**Films that contain fluorine: surface energy and ionisation energy**

For 8 films that contain fluorine I have computed the surface energy and ionisation energy with PBEsol, using VASP 6.6.1. The results are collected in the table below.

```
crystal,crystal structure,film,surface energy (J/m²),ionisation energy (eV)
Sc3C2F(11-20),P-3m1,6.6 Å,2.093,3.3
Li2MnO2F(010),Cc,13.1 Å,1.186,4.0
LaVN2F2(110),Imma,8.0 Å,0.604,5.5
BaZnF4(110),Cmc2_1,8.0 Å,0.512,6.1
PbClF(100),P4/nmm,6.1 Å,0.379,6.3
BeF2(10-11),P6_222,10.0 Å,0.695,8.9
KSbF6(001),Fm-3m,9.0 Å,0.070,9.7
NaAsF6(001),Fm-3m,8.1 Å,0.083,9.9
```

I find that ionisation energy and surface energy tend to move in opposite directions: where the ionisation energy is higher, the surface energy is usually lower. Consider BeF2(10-11) and BaZnF4(110). The ionisation energy is 8.9 eV for BeF2(10-11) and 6.1 eV for BaZnF4(110), so BeF2(10-11) has the higher ionisation energy. Its surface energy, however, is higher: 0.695 J/m², as against 0.512 J/m². The highest surface energy in the table belongs to Sc3C2F(11-20) and the lowest to KSbF6(001).